Computed formation energy, volume per atom and density for crystals that contain tantalum

For 20 crystals that contain tantalum I calculated formation energy, volume per atom and density with MACE-MPA-0. The runs were done in MACE, and the results are in the table. The average atomic mass column is taken from the chemical formula, not computed.

```
crystal              formation energy (eV/atom)  volume per atom (Å³)  mean atomic mass (u)  density (g/cm³)
TaO2 (Pbca)                             −2.7197                  10.8                  71.0            10.89
TaInSi2O8 (I-4m2)                       −2.6327                  11.0                  40.0             6.05
Ta3Nb4N7 (C2/m)                         −0.9649                  11.1                  72.3            10.78
Ta2NbCo12W (I4/mmm)                     −0.1729                  12.1                  84.1            11.57
NaTaO3 (R3c)                            −2.8124                  12.3                  50.4             6.83
SrScTaZnO6 (F-43m)                      −2.5218                  12.7                  47.5             6.22
TiTaGe2O6 (P4/mmm)                      −2.1188                  12.7                  47.0             6.15
K3Ta2NbO9 (P4/mmm)                      −2.7414                  13.2                  47.7             6.02
TaCrWC (P-3m1)                           0.0232                  13.3                 107.2            13.37
TaVWSi6 (I4mm)                          −0.4016                  13.6                  64.9             7.93
Sr2ScTaO6 (Amm2)                        −3.2969                  13.8                  49.7             5.99
Ta2C (P-31m)                            −0.5874                  13.9                 124.6            14.91
LuTaGe2O6 (P4/mmm)                      −2.0974                  14.1                  59.7             7.04
TaSnPb2O6 (P4/mmm)                      −1.8848                  14.2                  81.0             9.49
TaSi3Ge2C2 (Cm)                          0.1303                  14.3                  54.3             6.33
ScTaSn2O6 (Amm2)                        −2.4797                  14.5                  55.9             6.40
TaWSi2Ge2 (P4/mmm)                      −0.1731                  14.8                  94.4            10.56
TiTaGe2 (R-3m)                          −0.2462                  17.3                  93.5             8.97
K3Ta2NbS9 (P4/mmm)                      −0.9648                  23.2                  57.4             4.10
TaAs (zinc blende)                       0.5066                  24.6                 127.9             8.65
```

Of all entries, TaAs has the highest formation energy, at 0.5066 eV/atom. Sr2ScTaO6 has the lowest, at −3.2969 eV/atom. Mean atomic mass tends to follow formation energy: the entries with a higher formation energy mostly show a higher mean atomic mass. TaSi3Ge2C2 and TaSnPb2O6 do not fit the tendency. The formation energy of TaSi3Ge2C2 is higher (0.1303 eV/atom against −1.8848 eV/atom), while its mean atomic mass is lower (54.3 u against 81.0 u). The 10 crystals that contain oxygen have a mean formation energy of −2.5306 eV/atom, the rest a mean of −0.2851 eV/atom.